## Table of calculated ionisation energy, minimum direct gap and electron affinity: films with (100) faces

For 9 films with (100) faces, the ionisation energy, minimum direct gap and electron affinity were calculated with PBEsol using CP2K, and the results are given in the table. The calculations were carried out on structures that had already been relaxed with r2SCAN.

```
crystal         crystal structure    film  ionisation energy (eV)  minimum direct gap (eV)  electron affinity (eV)
GaInAs2(100)               Pmn2_1  16.5 Å                   4.873                    0.593                   4.280
Al2InSb3(100)               I-4m2   4.4 Å                   5.002                    1.184                   3.818
Zn3TeSeS(100)                Imm2   6.1 Å                   5.230                    1.439                   3.791
Cs2PdI6(100)               I4/mmm   4.6 Å                   5.623                    0.916                   4.707
Sr2TaGaO6(100)               I4/m  11.1 Å                   5.890                    3.271                   2.640
In2O3(100)                   C2/m  17.4 Å                   6.459                    0.680                   5.779
ZrHf3O8(100)                 Cmmm   6.8 Å                   7.431                    3.943                   3.488
GeSnO4(100)                 I-4m2   3.9 Å                   7.531                    2.281                   5.303
MgBi2O6(100)             P4_2/mnm   4.9 Å                   7.801                    0.762                   7.085
```

An inverse relation between minimum direct gap and electron affinity is seen: the crystals with a larger minimum direct gap mostly show a smaller electron affinity. One deviation is seen for GeSnO4(100) compared with GaInAs2(100): the minimum direct gap is larger for GeSnO4(100) (2.281 eV) than for GaInAs2(100) (0.593 eV), whereas the electron affinity of GeSnO4(100) (5.303 eV) is larger than that of GaInAs2(100) (4.280 eV). When the table is divided into the 3 crystals that contain indium and the others, mean minimum direct gaps of 0.819 eV and 2.102 eV are found, respectively.